**Computed ionisation energy and electron affinity of selected films with (100) faces**

This table collects calculated ionisation energy and electron affinity for 10 films with (100) faces. The calculations were carried out in VASP 6.6.1 with PBEsol. All structures had first been relaxed with r2SCAN, and these relaxed structures were then used for the calculations.

```
crystal	crystal structure	film	ionisation energy (eV)	electron affinity (eV)
Al2GaInN4(100)	I-4	11.3 Å	4.916	4.5
Al2PN(100)	P-4m2	16.0 Å	4.822	4.2
Cd3Se2S(100)	I-4m2	6.5 Å	5.689	4.2
SiGeO4(100)	Cmmm	9.2 Å	7.798	5.1
Al2B3As5(100)	C2	16.5 Å	4.628	3.7
HfSnO4(100)	Cmmm	6.7 Å	7.719	5.9
P3N5(100)	Imm2	3.9 Å	5.060	5.0
Pb7SeS6(100)	C2/m	8.6 Å	4.657	4.0
CsCSN(100)	Pnma	12.3 Å	5.566	1.4
Cs2PdI6(100)	I4/mmm	18.5 Å	5.887	5.3
```

In most cases a larger electron affinity goes with a higher ionisation energy. One exception concerns Al2PN(100) and CsCSN(100). The electron affinity is larger for Al2PN(100) (4.2 eV) than for CsCSN(100) (1.4 eV), while the ionisation energy of Al2PN(100), at 4.822 eV, is lower than that of CsCSN(100), at 5.566 eV.

Although the electron affinity of SiGeO4(100) (5.1 eV) is very close to that of P3N5(100) (5.0 eV), the ionisation energy is quite different: 7.798 eV against 5.060 eV. For the 3 crystals that contain sulfur, the average electron affinity comes to 3.2 eV, against 4.8 eV for the remaining crystals.